The following table reports calculated band gap, mean nearest-neighbour distance and electron affinity for 6 films that contain indium, obtained with PBE+D3(BJ) in SIESTA.

```
crystal	crystal structure	film	band gap (eV)	mean nearest-neighbour distance (Å)	electron affinity (eV)
In2AsP(11-20)	R3m	6.4 Å	0.608	2.5943	4.28
GaInSb2(11-20)	P3m1	6.7 Å	0.612	2.7296	4.14
InP(110)	zinc blende	6.2 Å	0.685	2.5644	4.34
In2CuPS2(100)	I-4m2	4.0 Å	0.944	2.4087	3.98
GaInO3(10-11)	R-3	8.6 Å	0.956	1.9549	5.21
AlInBiSb(11-20)	R3m	4.6 Å	1.038	2.7390	3.45
```

The mean nearest-neighbour distance and the electron affinity are inversely correlated: where the mean nearest-neighbour distance is larger, the electron affinity is usually smaller. This trend is not without exceptions. In2AsP(11-20) has a larger mean nearest-neighbour distance than In2CuPS2(100) (2.5943 Å against 2.4087 Å), yet its electron affinity is larger (4.28 eV against 3.98 eV). Values of the mean nearest-neighbour distance span the interval between 1.9549 Å, found for GaInO3(10-11), and 2.7390 Å, found for AlInBiSb(11-20).